**Calculated lattice parameter a, density of states near the Fermi level and density for crystals of the CdI2 type**

This page collects calculated lattice parameter a, density of states near the Fermi level and density for 11 crystals of the CdI2 type. The calculations used r2SCAN in the unnamed code. Mean atomic masses were not calculated. They were taken from the formulas.

```
crystal	a (Å)	DOS within 0.2 eV of the Fermi level (states/eV per atom)	density (g/cm³)	mean atomic mass (u)
Ag2H	2.9467	0.121	9.5	72.2
Na2F	3.3578	0.141	1.9	21.7
Ta2C	3.1103	0.220	15.0	124.6
Nb2C	3.1334	0.332	7.8	65.9
V2C	2.8765	0.402	5.9	38.0
W2C	3.0486	0.452	16.8	126.6
Ti2C	3.0592	0.702	4.5	35.9
IrRu2	2.6881	0.903	15.9	131.5
Nb2W	4.5874	0.917	11.9	123.2
Ta2W	4.5785	0.924	17.5	181.9
RhRu2	2.6781	1.005	12.4	101.7
```

Of all entries, Nb2W has the largest lattice parameter a, 4.5874 Å. RhRu2 has the smallest one, 2.6781 Å. Knowing the lattice parameter a tells little about the density of states near the Fermi level here.